## Calculated band gap and effective electron mass for crystals that contain oxygen

The following table covers 7 crystals that contain oxygen and gives their band gap and effective electron mass as calculated with PBEsol+D3 in GPAW 26.7.0. Before these runs, PBEsol relaxes each crystal structure.

```
crystal	structure	band gap (eV)	electron mass (mₑ)
SnSiO4	P2_12_12	2.483	0.27
KCuH2O2	C2	2.319	0.88
RbCuH2O2	C2	2.277	0.78
Cs2PbO3	Cmc2_1	1.616	0.45
RbLaSn2O6	P4/mmm	1.340	0.20
MgZn2O3	P3m1	1.190	0.20
CaZn3O4	P3m1	1.027	0.22
```

In general, where the band gap is larger, the effective electron mass is larger too. Compare SnSiO4 and RbCuH2O2. The band gap of SnSiO4 is larger, 2.483 eV against 2.277 eV, yet its effective electron mass of 0.27 mₑ is smaller than the 0.78 mₑ of RbCuH2O2.